The table below lists minimum optical phonon frequency, maximum zone-centre phonon frequency without LO shift and effective electron mass for 18 crystals that contain copper. These are calculated values, obtained with PBEsol using VASP 6.6.1.

```json
[
  {"crystal": "Cu3AuO2", "structure": "R-3m", "min. optical phonon at Γ (cm⁻¹)": 65.7, "max. phonon at Γ, no LO shift (cm⁻¹)": 656.9, "electron mass (mₑ)": 0.69},
  {"crystal": "CuP2", "structure": "P2_1/c", "min. optical phonon at Γ (cm⁻¹)": 91.8, "max. phonon at Γ, no LO shift (cm⁻¹)": 487.3, "electron mass (mₑ)": 0.66},
  {"crystal": "Cu2WO4", "structure": "spinel", "min. optical phonon at Γ (cm⁻¹)": 14.2, "max. phonon at Γ, no LO shift (cm⁻¹)": 775.4, "electron mass (mₑ)": 0.44},
  {"crystal": "MgCu2SiSe2S2", "structure": "Fmm2", "min. optical phonon at Γ (cm⁻¹)": 57.2, "max. phonon at Γ, no LO shift (cm⁻¹)": 462.3, "electron mass (mₑ)": 0.18},
  {"crystal": "CuTeCN", "structure": "R3m", "min. optical phonon at Γ (cm⁻¹)": 114.3, "max. phonon at Γ, no LO shift (cm⁻¹)": 2168.2, "electron mass (mₑ)": 0.67},
  {"crystal": "LiCuIBr", "structure": "P3m1", "min. optical phonon at Γ (cm⁻¹)": 38.0, "max. phonon at Γ, no LO shift (cm⁻¹)": 304.1, "electron mass (mₑ)": 0.22},
  {"crystal": "CuAg2PS4", "structure": "I-4", "min. optical phonon at Γ (cm⁻¹)": 15.0, "max. phonon at Γ, no LO shift (cm⁻¹)": 466.5, "electron mass (mₑ)": 0.19},
  {"crystal": "CsRbCu2O4", "structure": "Amm2", "min. optical phonon at Γ (cm⁻¹)": 59.9, "max. phonon at Γ, no LO shift (cm⁻¹)": 659.7, "electron mass (mₑ)": 1.46},
  {"crystal": "Rb2Cu2TeSe", "structure": "P4mm", "min. optical phonon at Γ (cm⁻¹)": -46.6, "max. phonon at Γ, no LO shift (cm⁻¹)": 147.3, "electron mass (mₑ)": 0.10},
  {"crystal": "Cu2BrCl", "structure": "Pmc2_1", "min. optical phonon at Γ (cm⁻¹)": 18.8, "max. phonon at Γ, no LO shift (cm⁻¹)": 249.9, "electron mass (mₑ)": 0.17},
  {"crystal": "Cu3AgCl4", "structure": "P-43m", "min. optical phonon at Γ (cm⁻¹)": 29.8, "max. phonon at Γ, no LO shift (cm⁻¹)": 244.0, "electron mass (mₑ)": 0.19},
  {"crystal": "Ta2CuAgO6", "structure": "R32", "min. optical phonon at Γ (cm⁻¹)": 53.5, "max. phonon at Γ, no LO shift (cm⁻¹)": 868.5, "electron mass (mₑ)": 0.61},
  {"crystal": "GaCuSeS", "structure": "Cc", "min. optical phonon at Γ (cm⁻¹)": 71.7, "max. phonon at Γ, no LO shift (cm⁻¹)": 335.2, "electron mass (mₑ)": 0.08},
  {"crystal": "Cu4I3Cl", "structure": "Cm", "min. optical phonon at Γ (cm⁻¹)": 30.4, "max. phonon at Γ, no LO shift (cm⁻¹)": 207.0, "electron mass (mₑ)": 0.18},
  {"crystal": "NaCuS", "structure": "P4/nmm", "min. optical phonon at Γ (cm⁻¹)": 89.3, "max. phonon at Γ, no LO shift (cm⁻¹)": 268.6, "electron mass (mₑ)": 0.11},
  {"crystal": "Cu2PbO2", "structure": "I4_1/amd", "min. optical phonon at Γ (cm⁻¹)": -184.4, "max. phonon at Γ, no LO shift (cm⁻¹)": 602.2, "electron mass (mₑ)": 0.34},
  {"crystal": "LaCuSO", "structure": "P4/nmm", "min. optical phonon at Γ (cm⁻¹)": 69.6, "max. phonon at Γ, no LO shift (cm⁻¹)": 464.3, "electron mass (mₑ)": 0.61},
  {"crystal": "YGaCu2O4", "structure": "P-3m1", "min. optical phonon at Γ (cm⁻¹)": 45.0, "max. phonon at Γ, no LO shift (cm⁻¹)": 732.6, "electron mass (mₑ)": 0.44}
]
```

- On the whole, the effective electron mass rises along with the maximum zone-centre phonon frequency without LO shift: where the maximum zone-centre phonon frequency without LO shift is higher, the effective electron mass is usually larger too.
- GaCuSeS goes against this. Its maximum zone-centre phonon frequency without LO shift is higher than that of Cu4I3Cl (335.2 cm⁻¹ against 207.0 cm⁻¹), yet its effective electron mass is smaller (0.08 mₑ against 0.18 mₑ).
- The largest effective electron mass in the table belongs to CsRbCu2O4 (1.46 mₑ), and the smallest to GaCuSeS (0.08 mₑ).
- The 7 crystals that contain oxygen have a mean effective electron mass of 0.66 mₑ, while the rest average 0.25 mₑ.

If you see a negative number among the phonon frequencies, read it as an imaginary frequency. That tells you the structure is not stable as it stands.